We calculated the longitudinal speed of sound, minimum optical phonon frequency, Young's modulus and transverse speed of sound of 16 crystals of space group Imm2 at the PET-OMat-S level with UPET. The values are listed in the table below.

```
crystal,longitudinal speed of sound (km/s),min. optical phonon at Γ (cm⁻¹),Young's modulus (GPa),transverse speed of sound (km/s)
HfTaNbC3,6.682,130.81,445,3.95
TaNbSb2,4.604,102.73,157,2.46
MgCdHg3S5,3.590,25.76,46,1.73
Zn2HgTe3,3.196,30.87,48,1.73
AlGa2AsN2,6.274,118.33,164,3.59
ZnCd2Hg2S5,3.756,24.41,50,1.82
MgZnHg3Te5,2.913,21.41,38,1.51
NiPdRuSi6,5.690,79.43,65,2.05
NbWMo2,5.627,148.53,260,2.88
AlNiCu,5.493,176.63,119,2.53
NbVP2,7.272,190.88,260,4.26
Al3SbAsP,5.661,71.20,90,3.20
MgCd2Se2S,3.952,44.05,44,1.92
CoNiPtSi6,5.896,95.07,118,2.59
AlCuPt,4.558,119.61,150,2.20
B5Sb3As2,6.304,102.95,212,3.99
```

The minimum optical phonon frequency and the Young's modulus are positively correlated in this set, in that a higher minimum optical phonon frequency usually goes together with a higher Young's modulus. AlNiCu and B5Sb3As2 provide a counterexample. The minimum optical phonon frequency of AlNiCu is higher (176.63 cm⁻¹ against 102.95 cm⁻¹), but the Young's modulus of AlNiCu is lower (119 GPa against 212 GPa). Averaged over the 4 crystals that contain mercury, the minimum optical phonon frequency is 25.61 cm⁻¹. For the other crystals the average is 115.02 cm⁻¹.